**Calculated minimum direct gaps for crystals that contain tin**

I ran LAK calculations in VASP for 10 crystals that contain tin, and the table collects the resulting minimum direct gaps. Before these calculations, I had relaxed the crystal structures with HSE06. Unlike the other values, the mean atomic mass comes straight from the chemical formula.

| crystal | structure | minimum direct gap (eV) | mean atomic mass (u) |
|---|---|---|---|
| SnPb4TeSe4 | R3m | 0.785 | 139.10 |
| Cd4SiSnO8 | P2/m | 1.572 | 51.74 |
| MgSn2Pb2Se5 | Imm2 | 0.723 | 107.10 |
| Si5SnN8 | Pm | 4.162 | 26.51 |
| ZnSnP2 | I-42d | 1.773 | 61.51 |
| Cd2SnO4 | Pbam | 1.427 | 58.22 |
| SnPbO3 | I4/mcm | 3.078 | 74.78 |
| BaSnF6 | R-3m | 6.176 | 46.25 |
| Si3Sn3N8 | Pm | 2.403 | 39.46 |
| SiSn6O8 | F-43m | 2.107 | 57.89 |

Of all the crystals in the table, BaSnF6 has the largest minimum direct gap, 6.176 eV. The smallest minimum direct gap, 0.723 eV, belongs to MgSn2Pb2Se5. The minimum direct gap and the mean atomic mass largely move against each other: the larger the one, the lower the other, as a rule. SnPbO3 and Cd4SiSnO8 break the pattern. With 3.078 eV, SnPbO3 has the larger minimum direct gap (against 1.572 eV for Cd4SiSnO8), while its mean atomic mass of 74.78 u is higher than the 51.74 u of Cd4SiSnO8.